We consider here 11 point defects in crystals that contain silicon, whose distance to the site's neighbours, change in volume per atom and maximum atomic spin moment were computed with r2SCAN in the unnamed plane-wave code and are listed in the table that follows.

```
crystal     crystal structure                      defect  mean distance to neighbours (Å)  change in volume (%)  max. spin moment of an atom (μB)
Mn5Si3               P6_3/mcm  Sn-doped, cell of 32 atoms                             2.67                19.541                             3.477
Ni2SiO4                spinel  Se-doped, cell of 28 atoms                             2.18                 6.444                             1.701
SiO2                    I-42d                    12.5% Li                             1.87                 5.981                             0.548
ZnCu2SiSe4             Pmn2_1  Sb-doped, cell of 32 atoms                             2.66                 3.047                             0.126
ZnSiO3                   Imm2                     16.7% N                             1.81                 2.178                             0.537
Si2GeO6                    C2  Ag-doped, cell of 36 atoms                             1.99                 1.539                             0.293
SiC               zinc blende  Mn-doped, cell of 32 atoms                             1.96                 0.814                             2.783
RuSi                    P2_13                    12.5% Ir                             2.71                 0.586                             0.150
Cu2SiS3                    Cc                     12.5% V                             2.26                 0.528                             1.303
Y2Si2O7                P2_1/m  Fe-doped, cell of 44 atoms                             1.77                 0.420                             2.958
CoSi                    P2_13                    6.25% Be                             2.50                -0.386                             0.757
```

No crystal in the table exceeds Sn-doped Mn5Si3 in change in volume per atom (19.541 %), and none falls below CoSi with 6.25% Be (-0.386 %). No evident connection between the distance to the site's neighbours and the change in volume per atom emerges from these values. Sn-doped Mn5Si3 and Sb-doped ZnCu2SiSe4 have almost the same distance to the site's neighbours (2.67 Å and 2.66 Å), but clearly different changes in volume per atom: 19.541 % and 3.047 %.